# Comparing crystals that contain tin by minimum direct gaps

In this example, SIESTA and PBE were used to calculate the minimum direct gaps for 12 crystals that contain tin, and the results are collected in the table below. As a preparation step, all crystal structures were relaxed with PBEsol. Unlike the other columns, the mean atomic mass comes from the formula alone, not from the calculations.

```
crystal,structure,mean atomic mass (u),minimum direct gap (eV)
ZrSnPb2O6,R3m,72.0,2.97
TiSnPb2O6,I4mm,67.7,2.60
ZrHfSn2O6,R3m,60.3,2.72
HfSnO4,Pnc2,60.2,2.98
HfSnO4,R-3m,60.2,2.80
Hf2SiSnO8,P-1,52.6,2.94
KLaSn2O6,P4/mmm,51.1,1.83
NaLaSn2O6,P4/mmm,49.5,2.03
ZrTiSn2O6,R3m,47.3,2.24
SrMoSnO6,P312,44.3,2.11
GeSnO4,P2_1/c,42.6,0.86
K2SnO3,Pnma,40.8,2.40
```

Next, compare mean atomic mass and minimum direct gap. In this table, a higher mean atomic mass usually goes along with a larger minimum direct gap. Exceptions do occur, such as KLaSn2O6 compared with K2SnO3. With 51.1 u against 40.8 u, KLaSn2O6 has the higher mean atomic mass, but its minimum direct gap (1.83 eV) is smaller than that of K2SnO3 (2.40 eV). Looking down the column, HfSnO4 (Pnc2) has the largest minimum direct gap in the table (2.98 eV), while GeSnO4 has the smallest (0.86 eV).